# Formation energy, density and mean nearest-neighbour distance across crystals that contain germanium

This page lists the formation energy, density and mean nearest-neighbour distance of 8 crystals that contain germanium. I calculated all values with PBE+D3 in CP2K.

<table>
<tr><th>crystal</th><th>structure</th><th>formation energy (eV/atom)</th><th>density (g/cm³)</th><th>mean nearest-neighbour distance (Å)</th></tr>
<tr><td>GeSnSe4</td><td>P-3m1</td><td>-0.220</td><td>5.70</td><td>2.70</td></tr>
<tr><td>Si3Ge3N8</td><td>R3</td><td>-0.539</td><td>4.62</td><td>1.77</td></tr>
<tr><td>CaCu2GeSe4</td><td>I-4</td><td>-0.560</td><td>4.69</td><td>2.48</td></tr>
<tr><td>Ge2Sn</td><td>Imm2</td><td>0.045</td><td>5.24</td><td>2.57</td></tr>
<tr><td>SiGe7</td><td>Cm</td><td>0.012</td><td>4.77</td><td>2.46</td></tr>
<tr><td>GeSe2</td><td>P4_2/nmc</td><td>-0.213</td><td>4.85</td><td>2.42</td></tr>
<tr><td>Cs2GeSnBrCl5</td><td>Pmmm</td><td>-1.548</td><td>3.56</td><td>2.94</td></tr>
<tr><td>Cs2GeSnBr4Cl2</td><td>Pmmm</td><td>-1.474</td><td>3.93</td><td>3.01</td></tr>
</table>

As a rule, the higher the density, the higher the formation energy, although the trend is not strict. GeSnSe4 does not fit the trend. Compared with SiGe7, its density is higher (5.70 g/cm³ against 4.77 g/cm³), while its formation energy is lower (-0.220 eV/atom against 0.012 eV/atom). The highest formation energy in the table belongs to Ge2Sn (0.045 eV/atom), the lowest to Cs2GeSnBrCl5 (-1.548 eV/atom).